For 11 crystals of three elements I calculated the minimum direct gaps with HSE06, running the calculations in VASP. The results are in the table that follows. For the structures themselves I relied on a prior relaxation with LDA. The mean atomic mass is given by the formula and does not depend on the calculations.

```
crystal              minimum direct gap (eV)  mean atomic mass (u)
AlAgTe2 (I-42d)                         2.11                  97.5
K2SeO (P6_3mc)                          2.26                  43.3
CeSO (half-Heusler)                     2.53                  62.7
WSb2O6 (Aea2)                           2.04                  58.2
BiSbO4 (Cmcm)                           3.76                  65.8
Mg4Se3S (R3m)                           3.81                  45.8
Sc5InN6 (P-3m1)                         2.37                  35.3
Al2PN (P3m1)                            0.26                  24.7
BiSeI (Pnma)                            2.17                 138.3
Ga4SbP3 (Amm2)                          1.02                  61.7
K2SnCl6 (Fm-3m)                         3.63                  45.5
```

The minimum direct gap ranges from 0.26 eV for Al2PN to 3.81 eV for Mg4Se3S. Knowing the mean atomic mass of a crystal in this table tells me little about its minimum direct gap. CeSO and Ga4SbP3 have nearly the same mean atomic mass, 62.7 u and 61.7 u, but clearly different minimum direct gaps: 2.53 eV and 1.02 eV.